Below you'll find the volume per atom, density and density of states near the Fermi level of 12 crystals of space group Cmmm. Everything was calculated in VASP at the PBE level. The mean atomic mass is fixed by the formula alone and isn't an output of the calculations.

```
crystal,volume per atom (Å³),mean atomic mass (u),density (g/cm³),DOS within 0.2 eV of the Fermi level (states/eV per atom)
TiV,15.165,49.40,5.4,2.078
LaAl2Co,20.326,62.95,5.1,0.967
Fe7Pd,12.161,62.17,8.5,0.920
Fe2CoNi,11.325,57.33,8.4,0.911
Fe5Pt3,13.539,108.06,13.3,0.902
VMoSe4,21.157,77.13,6.1,0.878
YRh2ReSi2,16.441,89.52,9.0,0.693
HfSiN,13.914,73.53,8.8,0.520
HfTaCo4Si4,13.044,70.75,9.0,0.488
TaBrN,17.485,91.62,8.7,0.454
SrMn2O3,13.987,40.92,4.9,0.385
TaWSi4,14.168,79.52,9.3,0.238
```

Roughly speaking, crystals with a higher mean atomic mass tend to have a higher density too. TaBrN and HfTaCo4Si4 don't follow the trend. The mean atomic mass of TaBrN is 91.62 u, that of HfTaCo4Si4 70.75 u, yet TaBrN has the lower density: 8.7 g/cm³ against 9.0 g/cm³. Why is TaBrN less dense than HfTaCo4Si4 when its atoms are heavier? Each atom in TaBrN occupies 17.485 Å³, compared with 13.044 Å³ in HfTaCo4Si4, and that extra room outweighs the extra mass. Fe5Pt3 has the highest density here, 13.3 g/cm³. At the other end is SrMn2O3, with 4.9 g/cm³.